## Calculated ionisation energy and band gap for films that contain gallium

The ionisation energy and band gap shown here were obtained from PBE calculations in VASP for 8 films that contain gallium.

```
crystal          crystal structure    film  ionisation energy (eV)  band gap (eV)
GaIn4Sb5(11-20)                R3m   4.6 Å                    4.82           1.03
GaAuTe2(11-20)                 R3m   9.1 Å                    5.06           0.73
AlGa2As3(100)                I-4m2   8.1 Å                    5.09           1.11
GaAlSb2(11-20)                P3m1   6.6 Å                    4.98           0.48
AlGaAsN(11-20)                 R3m   5.3 Å                    4.81           0.57
GaCuS2(11-20)                 P3m1   7.6 Å                    5.15           0.84
AlGa2N3(11-20)                P3m1   6.4 Å                    5.74           1.77
LiGaS2(110)                  I-42d  10.0 Å                    6.31           2.73
```

Crystals with a higher ionisation energy tended to have a larger band gap as well. This did not hold for GaAuTe2(11-20) and GaIn4Sb5(11-20). The ionisation energy of GaAuTe2(11-20) was higher, 5.06 eV against 4.82 eV, yet its band gap was smaller, 0.73 eV against 1.03 eV. LiGaS2(110) had the largest band gap of all the crystals, 2.73 eV, whereas the band gap of GaAlSb2(11-20) was the smallest, 0.48 eV.